The table below gives the band gaps of 9 crystals that contain nitrogen, as calculated with PBEsol in FLEUR. The column with the mean atomic mass is given by the formula alone and is not a calculated result.

```
crystal	structure	band gap (eV)	mean atomic mass (u)
Sc3AlIn2N6	Pmm2	1.047	39.63
TaW2N3	R32	0.000	98.44
ScAlN2	R-3m	0.677	24.99
Mn2Zn2N	Cmmm	0.000	50.93
Y2Sc2InN5	I4mm	0.222	45.26
HfTaCN	P3m1	0.000	96.36
Sc2GaN3	P-3m1	0.712	33.61
Hf2CN	R-3m	0.000	95.75
Y2ScInN4	R3m	0.777	49.20
```

- For the 5 crystals that contain scandium, the mean band gap is 0.687 eV. For the remaining ones, it is 0.000 eV.
- The mean atomic mass and the band gap broadly run in opposite directions: the crystals with a higher mean atomic mass mostly have a smaller band gap.
- Against this tendency, Sc3AlIn2N6 has a higher mean atomic mass than ScAlN2 (39.63 u against 24.99 u) and still a larger band gap (1.047 eV against 0.677 eV).